**Point defects in crystals that contain silicon, with calculated maximum atomic spin moment and gap between filled and empty levels**

This page collects calculated values of maximum atomic spin moment and gap between filled and empty levels for 12 point defects in crystals that contain silicon. All calculations were carried out in SIESTA with WC. All calculations start from structures relaxed with PBEsol.

```
crystal    crystal structure                                                               defect  max. spin moment of an atom (μB)  gap between filled and empty levels (eV)
Si2GeN4               P2_1/m                                           Se-doped, cell of 28 atoms                              0.34                                      0.05
Si5Ge6Sn                  Cm                           Ge vacancy (site 4 of 6), cell of 35 atoms                              0.01                                      0.00
SiSn3O8                 Immm                           Sn vacancy (site 2 of 2), cell of 35 atoms                              0.67                                      0.00
SiO2                      C2                                            F-doped, cell of 36 atoms                              0.29                                      0.89
MgZnSi2O6                 R3                                           Li-doped, cell of 40 atoms                              0.06                                      0.00
Hf3Si3N8                  R3                                         Si vacancy, cell of 27 atoms                              0.49                                      0.35
ZrHfSi2O8              I-4m2                           Si vacancy (site 1 of 2), cell of 35 atoms                              0.81                                      0.00
Si4SnC5                  I-4                                         Si vacancy, cell of 29 atoms                              0.46                                      0.00
SiC                     Imm2  Si vacancy, −3% biaxial strain in the (110) plane, cell of 31 atoms                              0.41                                      0.00
HfSi3O8                 C2/m                                                              12.5% N                              0.63                                      0.49
Si2N2O                Cmc2_1                                    Cu interstitial, cell of 31 atoms                              0.36                                      0.00
Ni2SiO4               spinel                                           Ge-doped, cell of 28 atoms                              1.56                                      0.68
```

The maximum atomic spin moments range from 0.01 μB for the Ge vacancy in Si5Ge6Sn to 1.56 μB for Ge-doped Ni2SiO4. The maximum atomic spin moment and the gap between filled and empty levels appear to be unrelated for the crystals considered here.